**Defect formation energy and maximum gap near the Fermi level of selected silicon vacancies**

The table lists the defect formation energy and maximum gap near the Fermi level of 9 silicon vacancies, calculated with PBE in Quantum ESPRESSO 7.5.

```
crystal,crystal structure,defect,defect formation energy (eV),max. gap near the Fermi level (eV)
Si13Ge3,Cm,"Si vacancy (site 11 of 13), cell of 31 atoms",2.75,0.264
Si7Ge,R3m,"Si vacancy (site 2 of 7), cell of 31 atoms",2.90,0.266
Si,I-43m,"Si vacancy (site 4 of 4), cell of 45 atoms",3.25,0.387
SiC,R3m,"Si vacancy (site 1 of 5), cell of 39 atoms",6.24,0.716
Si3Ge3N8,Imm2,"Si vacancy (6-fold site), cell of 27 atoms",8.25,1.752
ScTaSi2O8,I-4m2,"Si vacancy (site 1 of 2), cell of 35 atoms",11.60,2.093
Si2GeSnO8,Cmmm,"Si vacancy, cell of 23 atoms",12.81,2.304
LuTaSi2O8,I-4,"Si vacancy (site 1 of 2), cell of 23 atoms",12.35,2.998
Lu2Si2O7,C2/m,"Si vacancy, cell of 32 atoms",15.52,3.836
```

The Si vacancy in Lu2Si2O7 has the largest maximum gap near the Fermi level in the table (3.836 eV) and the Si vacancy in Si13Ge3 the smallest (0.264 eV). Crystals with a larger maximum gap near the Fermi level mostly have a higher defect formation energy as well. Compare the Si vacancy in LuTaSi2O8 with the Si vacancy in Si2GeSnO8: the maximum gap near the Fermi level is 2.998 eV and 2.304 eV respectively, so the Si vacancy in LuTaSi2O8 has the larger maximum gap near the Fermi level, yet its defect formation energy is lower (12.35 eV against 12.81 eV). Averaged over the 4 crystals that contain oxygen, the maximum gap near the Fermi level is 2.808 eV, against 0.677 eV for the rest. Defect energies here are for neutral defects, with atoms exchanged with the pure elements.